Below are 15 point defects in crystals that contain aluminium with their distance to the site's neighbours, density of states near the Fermi level and change in volume per atom, as calculated in GPAW with r2SCAN.

```
crystal   crystal structure                      defect  mean distance to neighbours (Å)  DOS within 0.4 eV of the Fermi level (states/eV per atom)  change in volume (%)
Al                      fcc                    12.5% In                           2.8947                                                       0.38                  7.56
Al2CoRu                R-3m                      25% Sn                           2.6270                                                       0.24                  6.87
Al3InC3               P-6m2                    16.7% Sn                           2.1578                                                       0.19                  3.97
BaAl9Fe2             P6/mmm                      25% Au                           2.6130                                                       0.34                  3.07
LaAl3Pd2             P6/mmm                    16.7% In                           2.7952                                                       0.44                  2.99
Al2Cu                I4/mcm                      25% Pt                           2.5803                                                       0.31                  2.96
MgAl2Cu                Cmcm                      25% Au                           2.6772                                                       0.26                  2.70
Nb2AlC             P6_3/mmc                      25% Sn                           3.0636                                                       0.40                  2.41
Cr2AlC             P6_3/mmc                       25% V                           2.0053                                                       0.73                  2.24
TiAl3                I4/mmm  Hf-doped, cell of 36 atoms                           2.8562                                                       0.40                  1.07
Nb3Al                 Pm-3n  In-doped, cell of 32 atoms                           2.9719                                                       1.17                  0.91
AlCo              CsCl type                      25% Zn                           2.4513                                                       0.34                  0.18
VAl                  P4/mmm                      25% Ga                           2.7139                                                       0.66                 -0.61
AlPtMo6                Pm-3  Cu-doped, cell of 32 atoms                           2.7542                                                       0.65                 -0.67
Ta3Al5               P4/mmm                      20% Si                           2.8223                                                       0.46                 -1.51
```

On the whole, the density of states near the Fermi level and the change in volume per atom move in opposite directions: a higher density of states near the Fermi level tends to come with a smaller change in volume per atom. The trend breaks for LaAl3Pd2 with 16.7% In and AlCo with 25% Zn. LaAl3Pd2 with 16.7% In has a density of states near the Fermi level of 0.44 states/eV per atom and AlCo with 25% Zn one of 0.34 states/eV per atom, yet the change in volume per atom is 2.99 % for LaAl3Pd2 with 16.7% In and 0.18 % for AlCo with 25% Zn, so larger for LaAl3Pd2 with 16.7% In. The largest change in volume per atom in the table belongs to Al with 12.5% In (7.56 %), the smallest change in volume per atom to Ta3Al5 with 20% Si (-1.51 %).